A table of crystals that contain silicon: elastic constant C44, elastic constant C11 and Young's modulus

Here are 20 crystals that contain silicon, each with its elastic constant C44, elastic constant C11 and Young's modulus as calculated using rigid-ion Morse in LAMMPS.

<table>
<tr><th>crystal</th><th>structure</th><th>C44 (GPa)</th><th>C11 (GPa)</th><th>Young's modulus (GPa)</th></tr>
<tr><td>TiZn2SiO6</td><td>P4/mmm</td><td>132.9</td><td>353.3</td><td>260</td></tr>
<tr><td>SiO2</td><td>rutile</td><td>129.3</td><td>458.1</td><td>373</td></tr>
<tr><td>SiO2</td><td>P4_2/mnm</td><td>129.3</td><td>458.1</td><td>373</td></tr>
<tr><td>SiGeO4</td><td>I-4m2</td><td>128.1</td><td>399.8</td><td>281</td></tr>
<tr><td>TiSiO4</td><td>P-42_1m</td><td>127.5</td><td>397.6</td><td>351</td></tr>
<tr><td>TiZn4SiO8</td><td>F-43m</td><td>109.1</td><td>252.8</td><td>219</td></tr>
<tr><td>SiSn3O8</td><td>R-3</td><td>100.6</td><td>448.7</td><td>292</td></tr>
<tr><td>Zn4SiGeSn2O12</td><td>R3</td><td>96.3</td><td>365.7</td><td>264</td></tr>
<tr><td>ZrSi2SnO8</td><td>I-4m2</td><td>82.0</td><td>461.4</td><td>267</td></tr>
<tr><td>Mn2SiO4</td><td>spinel</td><td>79.7</td><td>260.7</td><td>206</td></tr>
<tr><td>Mg4SiSnO8</td><td>F-43m</td><td>73.5</td><td>202.7</td><td>153</td></tr>
<tr><td>ZnSiO3</td><td>R-3</td><td>64.4</td><td>378.8</td><td>214</td></tr>
<tr><td>Mg4SiGeO8</td><td>I-4</td><td>60.5</td><td>127.3</td><td>91</td></tr>
<tr><td>Zn4SiGeO8</td><td>P3m1</td><td>58.1</td><td>140.0</td><td>100</td></tr>
<tr><td>Mg4TiSiO8</td><td>P3m1</td><td>52.5</td><td>134.9</td><td>110</td></tr>
<tr><td>ZnSiO3</td><td>R3c</td><td>50.4</td><td>406.2</td><td>198</td></tr>
<tr><td>BaSi3GeO9</td><td>P-6c2</td><td>44.0</td><td>194.9</td><td>150</td></tr>
<tr><td>TiSi2SnO8</td><td>P-4m2</td><td>36.1</td><td>151.2</td><td>72</td></tr>
<tr><td>ZrSiO4</td><td>F-43m</td><td>29.0</td><td>118.1</td><td>51</td></tr>
<tr><td>SnSiO4</td><td>P-3m1</td><td>18.1</td><td>120.9</td><td>73</td></tr>
</table>

A higher Young's modulus tends to go with a higher elastic constant C11 in this table. One pair that breaks the pattern is TiZn2SiO6 and ZnSiO3 (R3c). Although TiZn2SiO6 has a higher Young's modulus (260 GPa, compared with 198 GPa for ZnSiO3 (R3c)), its elastic constant C11 is lower (353.3 GPa, compared with 406.2 GPa).

Another pair that goes against the trend is TiSiO4 and ZrSi2SnO8. Although TiSiO4 has a higher Young's modulus (351 GPa, against 267 GPa for ZrSi2SnO8), its elastic constant C11 is lower: 397.6 GPa as opposed to 461.4 GPa. For elastic constant C11, ZrSi2SnO8 sits at the upper end of the table with 461.4 GPa and ZrSiO4 at the lower end with 118.1 GPa.